Crystals that contain yttrium: elastic constant C44, volume per atom and density

For 14 crystals that contain yttrium, the elastic constant C44, volume per atom and density were calculated with PET-OMAD-S, using UPET 0.3.1, and are given in the following table.

| crystal | C44 (GPa) | volume per atom (Å³) | density (g/cm³) |
|---|---|---|---|
| YSc2AlN4 (I4/mmm) | 131 | 11.40 | 4.768 |
| Y2ScAlN4 (R3m) | 118 | 11.97 | 5.301 |
| Y2ScGaN4 (R3m) | 78 | 12.24 | 5.911 |
| YHfN2 (R-3m) | 171 | 12.57 | 9.758 |
| YVO4 (I4_1/amd) | 43 | 13.13 | 4.295 |
| YC2 (I4/mmm) | 16 | 13.46 | 4.644 |
| YCo2Si2 (I4/mmm) | 113 | 14.19 | 6.154 |
| KYCu10 (P6/mmm) | 45 | 14.70 | 7.186 |
| YZn5 (P6/mmm) | 58 | 16.23 | 7.090 |
| YRh (CsCl type) | 38 | 19.30 | 8.250 |
| YScAl2As4 (R-3m) | 48 | 19.94 | 5.075 |
| YSe (rock salt) | 5 | 23.02 | 6.054 |
| YTi2S4I (P4/mmm) | 13 | 24.66 | 3.702 |
| Y2Se3 (R-3c) | 26 | 27.94 | 4.929 |

Of all crystals listed, YHfN2 has the highest elastic constant C44 (171 GPa) and YSe the lowest (5 GPa). Crystals with a higher elastic constant C44 tend to have a smaller volume per atom. The tendency does not hold for YScAl2As4 and YC2. With an elastic constant C44 of 48 GPa, YScAl2As4 exceeds YC2 (16 GPa), but the volume per atom of YScAl2As4, 19.94 Å³, is larger than that of YC2, 13.46 Å³.